# Crystals that contain indium: calculated band gaps

The table below lists the band gaps of 8 crystals that contain indium, as calculated with mBJ in VASP. Structural relaxation was carried out earlier with PBE, and the relaxed structures served as input for these calculations. The mean atomic mass is taken from the chemical formula and does not depend on the calculations.

```
crystal       structure  mean atomic mass (u)  band gap (eV)
Sc3InN4            P2/m                 38.21          1.557
YScIn2N4           C2/m                 52.44          2.764
LiInPt2F8          I422                 55.33          2.334
GaIn3N4              Cm                 58.78          0.982
GaIn2P3            P3m1                 65.38          1.371
AlGaIn3As2P3         Cm                 68.39          1.392
InPb2BiO6         Fm-3m                 83.42          0.872
AlGaIn2Sb4         Fmm2                101.67          0.542
```

Looking at the band gap column, YScIn2N4 stands at the top with 2.764 eV, whereas AlGaIn2Sb4, at 0.542 eV, has the smallest band gap of the table. For most pairs of crystals in the table, the one whose mean atomic mass is higher has the smaller band gap. Not every pair fits the tendency. The mean atomic mass of AlGaIn3As2P3 (68.39 u) is higher than that of GaIn3N4 (58.78 u), but the band gap of AlGaIn3As2P3, 1.392 eV, is larger than the 0.982 eV found for GaIn3N4.